Calculations with PET-OMat-S in UPET provided the volume per atom and density of the 10 crystals of two elements in the table. Mean atomic masses were computed from the formula of each crystal and are not results of the calculations.

| crystal | structure | mean atomic mass (u) | volume per atom (Å³) | density (g/cm³) |
|---|---|---|---|---|
| PtS | P4_2/m | 113.57 | 17.5 | 10.77 |
| TbSe | rock salt | 118.95 | 24.2 | 8.15 |
| Fe2B | I4/mcm | 40.83 | 9.0 | 7.51 |
| Ni3Se2 | R32 | 66.80 | 15.2 | 7.30 |
| LuF3 | P-3m1 | 57.99 | 13.8 | 6.97 |
| AlAg | C2/m | 67.43 | 17.9 | 6.27 |
| Sn3C | P-4m2 | 92.04 | 25.0 | 6.12 |
| Ga4C3 | R-3m | 44.99 | 12.7 | 5.88 |
| Al3Rh | P4/mmm | 45.96 | 15.3 | 4.99 |
| Zr3S4 | Cmmm | 57.42 | 19.6 | 4.86 |

For most pairs of crystals in the table, the one with the larger volume per atom also has the higher mean atomic mass. Compared with LuF3, Al3Rh has a larger volume per atom (15.3 Å³ against 13.8 Å³) and nevertheless a lower mean atomic mass (45.96 u against 57.99 u). Of the crystals in the table, Sn3C has the largest volume per atom (25.0 Å³) and Fe2B the smallest volume per atom (9.0 Å³).